Using VASP at the r2SCAN level, we calculated the maximum shift of a host atom, defect formation energy and outward shift of the neighbours of 6 point defects in crystals that contain oxygen. The results are tabulated below.

| crystal | crystal structure | defect | max. shift of a host atom (Å) | defect formation energy (eV) | mean outward shift of neighbours (Å) |
|---|---|---|---|---|---|
| TiIrO4 | P-42_1m | O vacancy (next to 1 Ir and 2 Ti), cell of 23 atoms | 0.343 | 3.530 | 0.22 |
| TaNbO5 | Immm | O vacancy (next to 2 Nb), cell of 27 atoms | 0.260 | 6.200 | 0.25 |
| MgZn3O4 | Pmm2 | O vacancy (next to 2 Mg and 2 Zn), cell of 31 atoms | 0.264 | 5.206 | -0.11 |
| WMoO6 | P4mm | O vacancy (next to 1 W), cell of 31 atoms | 0.452 | 3.533 | 0.45 |
| Ag5HgSbO6 | P-31c | Sb-on-Ag antisite (3-fold site), cell of 26 atoms | 0.599 | 0.008 | -0.01 |
| MgZn2O3 | I-4m2 | O vacancy (next to 2 Mg and 2 Zn), cell of 29 atoms | 0.274 | 5.212 | -0.11 |

As a rule, though not in every case, the defect formation energy is lower where the maximum shift of a host atom is larger. For the O vacancy in WMoO6 and the O vacancy in TiIrO4 the pattern is reversed: the O vacancy in WMoO6 has the larger maximum shift of a host atom (0.452 Å vs 0.343 Å) but the higher defect formation energy (3.533 eV vs 3.530 eV). At 6.200 eV, the defect formation energy of the O vacancy in TaNbO5 is the highest in the set. At the other end, the Sb-on-Ag antisite in Ag5HgSbO6 has a defect formation energy of 0.008 eV.